For each of 6 crystals of three elements, the file records the elastic constant C44, formation energy, elastic constant C11 and Young's modulus as calculated with AM05 using SIESTA 5.4.2.

```
crystal           C44 (GPa)  formation energy (eV/atom)  C11 (GPa)  Young's modulus (GPa)
ZnCd3Se4 (P-43m)      25.13                       -0.54         72                     47
Sn5Te4S (I4/mmm)      16.00                       -0.31         83                     72
Bi2SeO2 (I4/mmm)      21.10                       -0.98        159                     93
TiSnO3 (P4mm)         30.02                       -2.33        189                     97
Al4AsP3 (P-4m2)       57.43                       -0.50        148                    113
ScAlN2 (R-3m)        151.78                       -1.78        471                    401
```

There is a broad tendency for a higher formation energy to go with a lower elastic constant C11. Sn5Te4S and ZnCd3Se4 go against this tendency. The formation energy of Sn5Te4S is higher (-0.31 eV/atom compared with -0.54 eV/atom), but its elastic constant C11, at 83 GPa, is higher than the 72 GPa of ZnCd3Se4. Sn5Te4S has the highest formation energy of all entries, at -0.31 eV/atom. At the other end is TiSnO3, with -2.33 eV/atom.